### Band gap and ionisation energy of films with (010) faces that contain phosphorus from calculation

The following table summarizes the band gap and ionisation energy calculated for 19 films with (010) faces that contain phosphorus, where every calculation used PBEsol in VASP.

| crystal | crystal structure | film | band gap (eV) | ionisation energy (eV) |
|---|---|---|---|---|
| AlInAsP(010) | Pm | 6.1 Å | 0.385 | 5.3 |
| Al6Sb3AsP2(010) | Cm | 12.4 Å | 0.548 | 4.9 |
| Ga2In2As3P(010) | Cm | 6.2 Å | 0.304 | 5.1 |
| Ga4InSb4P(010) | Cm | 4.3 Å | 1.071 | 5.0 |
| Ga4Sb2AsP(010) | Cm | 8.3 Å | 0.760 | 4.8 |
| Al2GaIn2P5(010) | Cm | 4.0 Å | 1.913 | 5.7 |
| Ga3SbAsP(010) | Cm | 8.1 Å | 0.852 | 4.9 |
| Al5As4P(010) | Cm | 4.0 Å | 1.911 | 5.7 |
| Al5InP6(010) | Cm | 5.9 Å | 0.461 | 5.7 |
| AlGa4InAs2P4(010) | Cm | 11.9 Å | 0.765 | 5.2 |
| Al2B2PN3(010) | Cm | 6.7 Å | 1.639 | 5.0 |
| Al3SbPN(010) | Cm | 7.3 Å | 0.987 | 5.0 |
| AlGaInP3(010) | Imm2 | 4.0 Å | 1.650 | 5.5 |
| AlGa4As4P(010) | Cm | 4.0 Å | 1.625 | 5.4 |
| GaIn2P3(010) | Imm2 | 6.1 Å | 0.518 | 5.0 |
| AlGa5P6(010) | Cm | 5.8 Å | 0.304 | 5.5 |
| GaIn2AsP2(010) | Imm2 | 8.2 Å | 0.961 | 5.0 |
| AlBPN(010) | Cm | 6.1 Å | 1.221 | 5.0 |
| Al2In3SbP4(010) | Cm | 8.2 Å | 1.202 | 5.3 |

In this set of crystals, knowing the ionisation energy gives little indication of the band gap.